Listed below are 8 films that contain caesium with their band gap, electron affinity and ionisation energy, as obtained from LDA calculations in GPAW 26.7.0. These calculations were performed on structures that had already been relaxed at the PBEsol level.

| crystal | crystal structure | film | band gap (eV) | electron affinity (eV) | ionisation energy (eV) |
|---|---|---|---|---|---|
| CsKPtC2(11-20) | – | 10 Å, Cs at the surface | 0.9 | 1.371 | 2.25 |
| CsHgSe(001) | – | 7 Å, Cs at the surface | 1.0 | 1.704 | 2.67 |
| CsKZn2P2(11-20) | – | 8 Å, Cs at the surface | 1.1 | 2.111 | 3.17 |
| Cs2RbKS6(010) | Cm | 11.4 Å | 1.3 | 3.338 | 4.67 |
| CsInSe3(010) | P2_1/c | 11.8 Å | 1.5 | 3.393 | 4.89 |
| CsGaSe3(010) | P2_1/c | 6.4 Å | 1.9 | 2.613 | 4.53 |
| CsLuS2(11-20) | P6_3/mmc | 9.9 Å | 1.9 | 2.198 | 4.14 |
| CsTlICl(110) | P4mm | 13.7 Å | 2.8 | 2.342 | 5.10 |

For most crystals in the table, a larger band gap is accompanied by a higher ionisation energy. Against this tendency, the ionisation energy of CsLuS2(11-20) (4.14 eV) is lower than that of Cs2RbKS6(010) (4.67 eV), even though the band gap of CsLuS2(11-20) (1.9 eV) is larger than that of Cs2RbKS6(010) (1.3 eV). The largest band gap in the table is found for CsTlICl(110) (2.8 eV), the smallest for CsKPtC2(11-20) (0.9 eV).